Calculated values of elastic constant C44, elastic constant C33, volume per atom and elastic constant C12, crystals that contain germanium

For 12 crystals that contain germanium, the elastic constant C44, elastic constant C33, volume per atom and elastic constant C12 were calculated with PET-MAD-S 1.6 in UPET. The results are given below.

| crystal | structure | C44 (GPa) | C33 (GPa) | volume per atom (Å³) | C12 (GPa) |
|---|---|---|---|---|---|
| TaGe | I4_1md | 133 | 245.3 | 17.678 | 160 |
| TiVGe2 | R-3m | 110 | 162.4 | 16.208 | 47 |
| TiGeC2 | P6_3mc | 63 | 246.1 | 12.587 | 90 |
| Si14GePb | P-42m | 60 | 128.2 | 21.336 | 56 |
| LuPdGe | P6_3mc | 50 | 112.4 | 18.573 | 109 |
| Ge5Pb | I-4m2 | 35 | 82.8 | 25.994 | 29 |
| CuAuGe2 | P-3m1 | 32 | 214.8 | 17.311 | 92 |
| CuAg3Ge4P4S4 | R3m | 29 | 157.8 | 20.907 | 43 |
| Ge4Sn7C3 | R3m | 27 | 147.4 | 22.865 | 36 |
| MgCu2GeTe4 | I-4 | 27 | 63.5 | 28.459 | 40 |
| NbAuGeC | R3m | 8 | 246.6 | 17.842 | 81 |
| CdGePbS4 | I-4 | 2 | 21.2 | 28.355 | 20 |

As a rule, the elastic constant C12 falls as the volume per atom rises, although individual crystals deviate. One exception is LuPdGe compared with TiVGe2. Its volume per atom of 18.573 Å³ exceeds the 16.208 Å³ of TiVGe2, while its elastic constant C12 of 109 GPa is higher than the 47 GPa of TiVGe2. Despite a similar volume per atom of 17.678 Å³ for TaGe and 17.842 Å³ for NbAuGeC, the two differ in elastic constant C12: 160 GPa against 81 GPa.